Maximum atomic spin moment and formation energy of crystals that contain cobalt

This table covers 15 crystals that contain cobalt. The columns give maximum atomic spin moment and formation energy, calculated with PBE+U in VASP.

```
crystal     structure  max. spin moment of an atom (μB)  formation energy (eV/atom)
Gd3Co2B6       P6_3/m                              6.91                       -0.23
FeCoAgF6       P4_2nm                              4.39                       -2.22
Na3CoF6        P2_1/c                              3.27                       -2.73
CaNbCoO5         C2/c                              3.00                       -2.62
Li5CoO4          Aea2                              2.98                       -1.95
BaInCoF7         C2/c                              2.78                       -3.10
CoRhF5           C2/c                              2.78                       -2.02
Hf2CoO5          Cmcm                              2.73                       -3.32
SrCo2As2O8        P-1                              2.72                       -1.97
Sr3VCoO6         R-3c                              2.68                       -2.66
AlGaCo4O7    P6_3/mmc                              2.67                       -1.81
CoAu2O4          Pnma                              2.67                       -0.65
CoHgO2         Pna2_1                              2.64                       -0.91
NbCoO2F2         C2/c                              2.22                       -2.48
Sr3Co2MoO9   P6_3/mmc                              0.00                       -2.38
```

No clear link between the formation energy and the maximum atomic spin moment appears here. The formation energy is highest for Gd3Co2B6 (-0.23 eV/atom) and lowest for Hf2CoO5 (-3.32 eV/atom).